This table collects 10 crystals that contain silicon. Their densities of states near the Fermi level were calculated with Quantum ESPRESSO at the r2SCAN level. The structures used here were relaxed beforehand with PBE. No calculation was needed for the mean atomic mass, because it is set by the formula of each crystal.

```
crystal	structure	mean atomic mass (u)	DOS within 0.2 eV of the Fermi level (states/eV per atom)
CaSi	Cmcm	34.1	0.381
ScVSi2	Pmma	38.0	0.779
NiSi	Pnma	43.4	0.270
Co3NiSi4	R3	43.5	0.379
ZrTiSi2	Pmn2_1	48.8	0.268
Ni2IrSi6	P-3m1	53.1	0.262
Ni4Pt2Si3	Amm2	78.8	0.222
WSi2	I4/mmm	80.0	0.077
NiIrSi	half-Heusler	93.0	0.818
PtIr3Si4	P4mm	110.5	0.512
```

If you compare density of states near the Fermi level with mean atomic mass row by row, no consistent trend shows up. If you sort by density of states near the Fermi level, NiIrSi comes out on top with 0.818 states/eV per atom, while WSi2 sits at the bottom with 0.077 states/eV per atom.